### A table of effective hole mass, formation energy and effective electron mass for crystals of three elements

Calculations with PBEsol in Quantum ESPRESSO supply the effective hole mass, formation energy and effective electron mass of 9 crystals of three elements, which the following table sets side by side. The mean atomic mass does not come from the calculations. It follows directly from the chemical formula.

```
crystal   structure  mean atomic mass (u)  hole mass (mₑ)  formation energy (eV/atom)  electron mass (mₑ)
ZrHfO4           Pc                    56             1.9                     −3.5817               1.411
SrMgO4         I422                    29             1.4                     −1.5576               0.862
Ga2BiN3          Cm                    65             1.4                      0.0048               0.447
Si6SnC7         R3m                    27             0.6                     −0.0415               0.401
Al7InN8          Cm                    26             0.9                     −1.2850               0.298
Ba3Zr2S7     I4/mmm                    68             0.8                     −1.9395               0.223
MgZn4O5      P6_3mc                    37             0.8                     −1.7118               0.188
SrAg2Se2      P-3m1                    92             0.2                     −0.8601               0.071
Ga4As3P        Amm2                    67             0.1                     −0.3292               0.047
```

Where the effective electron mass is larger, the effective hole mass tends to be larger too. The trend does not hold for Si6SnC7 and Ba3Zr2S7. The effective electron mass of Si6SnC7 (0.401 mₑ) exceeds that of Ba3Zr2S7 (0.223 mₑ), while the effective hole mass of Si6SnC7 (0.6 mₑ) is smaller than the 0.8 mₑ of Ba3Zr2S7. No crystal here has an effective hole mass above that of ZrHfO4, 1.9 mₑ, and none falls below that of Ga4As3P, 0.1 mₑ. The 3 crystals that contain oxygen have a mean effective hole mass of 1.4 mₑ, while the others average 0.7 mₑ.